The following table reports calculated values of the bulk modulus, Poisson's ratio, transverse speed of sound and volume per atom for 13 crystals of space group R-3, obtained at the MACE-MPA-0+D3(BJ) level in MACE.

| crystal | bulk modulus (GPa) | Poisson's ratio | transverse speed of sound (km/s) | volume per atom (Å³) |
|---|---|---|---|---|
| NaLiN2O6 | 39.27 | 0.277 | 2.999 | 11.20 |
| Sc2AlGaO6 | 153.54 | 0.269 | 4.271 | 10.19 |
| LaMg2TaO6 | 151.17 | 0.282 | 3.594 | 12.93 |
| La2ScAlO6 | 181.86 | 0.309 | 3.586 | 12.00 |
| Mg6TeSeO12 | 139.83 | 0.275 | 4.202 | 10.75 |
| La2SnPbO6 | 83.40 | 0.309 | 2.260 | 16.22 |
| Mg3SeO6 | 140.64 | 0.269 | 4.400 | 10.36 |
| Ca2ScBiO6 | 134.53 | 0.293 | 3.485 | 13.42 |
| ScAlO3 | 202.65 | 0.289 | 5.018 | 10.09 |
| NaNbO3 | 75.67 | 0.281 | 3.049 | 13.01 |
| NaTaO3 | 84.21 | 0.275 | 2.632 | 12.96 |
| La2TiPbO6 | 107.50 | 0.347 | 2.290 | 14.91 |
| Li2NbBiO6 | 126.62 | 0.269 | 3.428 | 11.61 |

The largest volume per atom in the set belongs to La2SnPbO6 (16.22 Å³), and the smallest to ScAlO3 (10.09 Å³). On the whole, the volume per atom and the transverse speed of sound move in opposite directions: where the volume per atom is larger, the transverse speed of sound is usually lower. A counterexample is provided by LaMg2TaO6, whose volume per atom is larger than that of NaLiN2O6 (12.93 Å³ against 11.20 Å³) while its transverse speed of sound is higher (3.594 km/s against 2.999 km/s). Those 4 crystals in the table that contain lanthanum show a mean volume per atom of 14.02 Å³, the rest one of 11.51 Å³.